**Comparing densities of states near the Fermi level in crystals of four elements**

We calculated the densities of states near the Fermi level of 7 crystals of four elements with PBE, using VASP. The results are shown in the table below. These calculations did not relax the structures themselves. The structures had already been relaxed with PBEsol. Unlike the other columns, the mean atomic mass needs no calculation of this kind. We can work it out from the formula alone.

| crystal | structure | DOS within 0.2 eV of the Fermi level (states/eV per atom) | mean atomic mass (u) |
|---|---|---|---|
| CrIn2FeCu4 | R-3m | 0.535 | 74.0 |
| NbReSi2Ge2 | Cm | 0.236 | 80.1 |
| Co3PdSi3Ge | Pm | 0.345 | 55.0 |
| Nb2V2CN3 | Imm2 | 0.499 | 42.7 |
| TiTa2VSi4 | P2/m | 0.677 | 71.6 |
| Sr2TiMoO6 | I4/m | 0.312 | 41.5 |
| MgHg2TeSe2 | Immm | 0.361 | 118.5 |

In this table, the mean atomic mass and the density of states near the Fermi level do not seem to be related in any clear way. Among these crystals, the density of states near the Fermi level is highest for TiTa2VSi4, where it reaches 0.677 states/eV per atom. It is lowest for NbReSi2Ge2, at 0.236 states/eV per atom.